Distance to the site's neighbours and change in volume per atom of point defects in crystals that contain germanium

This table gives calculated distance to the site's neighbours and change in volume per atom for 7 point defects in crystals that contain germanium. The method is PBE, and the calculations were done in CP2K.

```
crystal,crystal structure,defect,mean distance to neighbours (Å),change in volume (%)
Ge5Sn3,Pm,16.7% Ga,2.53,-2.87
Ge,P6_3/mmc,"2.78% N, −2% biaxial strain in the (0001) plane",2.14,-1.44
GeSn,wurtzite,"P-doped, cell of 48 atoms",2.68,-0.01
SiGe2Sn3,P3m1,12.5% P,2.68,0.41
SiGe,zinc blende,"In-doped, cell of 54 atoms",2.58,1.15
SiGe2Sn,Pmm2,16.7% As,2.55,1.66
Si3Ge3N8,P-6,"O-doped, cell of 28 atoms",1.83,2.16
```

Between the change in volume per atom and the distance to the site's neighbours, this table shows no clear connection. Crystals that contain tin, 4 in all, average 2.61 Å in distance to the site's neighbours, against 2.18 Å for the rest.